## Calculated maximum zone-centre phonon frequency without LO shift, bulk modulus, density and elastic constant C44 of crystals of four elements

This table holds calculated maximum zone-centre phonon frequency without LO shift, bulk modulus, density and elastic constant C44 for 11 crystals of four elements. The method is MACE-MPA-0, the program MACE 0.3.16.

| crystal | structure | max. phonon at Γ, no LO shift (cm⁻¹) | bulk modulus (GPa) | density (g/cm³) | C44 (GPa) |
|---|---|---|---|---|---|
| TaNi6SiGe | P-6 | 317 | 185 | 9.75 | 49.39 |
| AlGa3Sb2As2 | R3m | 335 | 52 | 4.88 | 23.56 |
| ZnAg2SiSe4 | I-4 | 360 | 49 | 5.21 | 14.54 |
| Zr6AlSnC2 | Fm-3m | 410 | 130 | 6.37 | 67.49 |
| Ga2InAsN2 | P3m1 | 543 | 88 | 5.92 | 35.95 |
| LaTiSO6 | P312 | 669 | 150 | 4.76 | 55.70 |
| Zr3Ta2CrC6 | P3m1 | 676 | 282 | 9.04 | 181.05 |
| SrCaNb2O6 | Fm-3m | 728 | 182 | 5.09 | 46.24 |
| Ba3Zr2HfO9 | P4/mmm | 735 | 153 | 6.66 | 80.47 |
| Sr2ZrHfO6 | P4mm | 779 | 142 | 6.17 | 36.08 |
| Sc2PbB2O7 | R32 | 1161 | 71 | 3.47 | 8.87 |

Of all entries, Zr3Ta2CrC6 has the highest elastic constant C44 (181.05 GPa) and Sc2PbB2O7 the lowest (8.87 GPa). A higher bulk modulus tends to go with a higher elastic constant C44. Against this tendency, SrCaNb2O6 has a higher bulk modulus than Zr6AlSnC2 (182 GPa against 130 GPa) and yet a lower elastic constant C44 (46.24 GPa against 67.49 GPa). Averaged over the 4 crystals that contain zirconium, the elastic constant C44 is 91.27 GPa, against 33.46 GPa for the others.